## Computed distance to the site's neighbours and change in volume per atom of point defects in crystals that contain selenium

For 7 point defects in crystals that contain selenium, the distance to the site's neighbours and change in volume per atom were calculated with SCAN+rVV10 using VASP, and the results are collected in the table.

| crystal | crystal structure | defect | mean distance to neighbours (Å) | change in volume (%) |
|---|---|---|---|---|
| InSe | P-6m2 | 25% Re | 2.41 | -9.41 |
| HfSe2 | CdI2 type | 11.1% Ga | 2.62 | -1.53 |
| TaSe2 | R3m | P-doped, cell of 24 atoms | 2.43 | -0.54 |
| Ta2Se | P4/nmm | Cl-doped, cell of 24 atoms | 2.73 | 0.21 |
| Bi4Se3 | R-3m | Cl-doped, cell of 28 atoms | 2.96 | 0.49 |
| PtSe2 | CdI2 type | Hf-doped, cell of 27 atoms | 2.65 | 6.57 |
| MoSe2 | P6_3/mmc | 25% La | 2.92 | 8.64 |

The change in volume per atom and the distance to the site's neighbours mostly rose together: crystals with a larger change in volume per atom generally showed a larger distance to the site's neighbours. Against this tendency, P-doped TaSe2 had a larger change in volume per atom than HfSe2 with 11.1% Ga (-0.54 % against -1.53 %) but a distance to the site's neighbours that was smaller (2.43 Å against 2.62 Å). In this set, the distance to the site's neighbours was largest for Cl-doped Bi4Se3, with 2.96 Å, and smallest for InSe with 25% Re, with 2.41 Å.